# Computed density and volume per atom across elemental crystals

The table lists the density and volume per atom of 10 elemental crystals, calculated with LDA in CP2K.

```json
[
  {"crystal": "Pb", "structure": "P-1", "density (g/cm³)": 11.9, "volume per atom (Å³)": 29.02},
  {"crystal": "Bi", "structure": "Cmmm", "density (g/cm³)": 9.9, "volume per atom (Å³)": 35.17},
  {"crystal": "Bi", "structure": "P-1", "density (g/cm³)": 8.9, "volume per atom (Å³)": 38.89},
  {"crystal": "Sn", "structure": "P-1", "density (g/cm³)": 7.7, "volume per atom (Å³)": 25.63},
  {"crystal": "Sb", "structure": "P2_1/m", "density (g/cm³)": 7.2, "volume per atom (Å³)": 28.17},
  {"crystal": "Ga", "structure": "Cmcm", "density (g/cm³)": 6.6, "volume per atom (Å³)": 17.52},
  {"crystal": "Ga", "structure": "P2_1/m", "density (g/cm³)": 6.6, "volume per atom (Å³)": 17.55},
  {"crystal": "Ti", "structure": "P6/mmm", "density (g/cm³)": 5.0, "volume per atom (Å³)": 15.88},
  {"crystal": "P", "structure": "Cmce", "density (g/cm³)": 2.9, "volume per atom (Å³)": 17.64},
  {"crystal": "C", "structure": "P4/mmm", "density (g/cm³)": 1.5, "volume per atom (Å³)": 13.23}
]
```

Of all the entries, Pb has the highest density, at 11.9 g/cm³. The lowest density, 1.5 g/cm³, is found for C. Where the volume per atom is larger, the density is mostly higher too. Bi (P-1) and Pb run against this: Bi (P-1) has the larger volume per atom (38.89 Å³ against 29.02 Å³), yet its density is lower, 8.9 g/cm³ against 11.9 g/cm³. For reference, density is mean atomic mass divided by volume per atom, and with u and Å³ the conversion to g/cm³ is a factor of 1.6605.

Slightly too small volumes, and hence slightly too high densities, are typical of LDA.